## Band gap, mean nearest-neighbour distance and density of crystals of space group F-43m that contain molybdenum: calculated values

In the table that follows, 9 crystals of space group F-43m that contain molybdenum are listed together with their band gap, mean nearest-neighbour distance and density. These values were not measured but calculated, with r2SCAN in VASP 6.6.1. The mean atomic mass listed in the table followed from the formula alone, not from the calculations.

```
crystal    band gap (eV)  mean nearest-neighbour distance (Å)  density (g/cm³)  mean atomic mass (u)
TaW2Mo             0.000                                2.766            16.42                161.15
CsHgMoS4           0.000                                2.602             2.71                 79.67
NbCo4Mo            0.000                                2.469             9.74                 70.76
CsInMoS4           0.994                                2.658             2.04                 67.42
CsAgMoS4           2.072                                2.545             2.52                 66.42
CsCuMoS4           1.694                                2.478             2.65                 60.09
AlMo4S8            0.000                                2.311             4.74                 51.33
KLaMgMoO6          2.324                                2.097             5.35                 39.43
BeMoO4             4.404                                1.640             2.37                 28.16
```

In most cases, a crystal with a higher mean atomic mass than another also had a larger mean nearest-neighbour distance. One exception was NbCo4Mo: its mean atomic mass was higher than that of CsAgMoS4 (70.76 u against 66.42 u), yet its mean nearest-neighbour distance, 2.469 Å, was smaller than the 2.545 Å of CsAgMoS4. The mean nearest-neighbour distance ranged from 1.640 Å for BeMoO4 to 2.766 Å for TaW2Mo.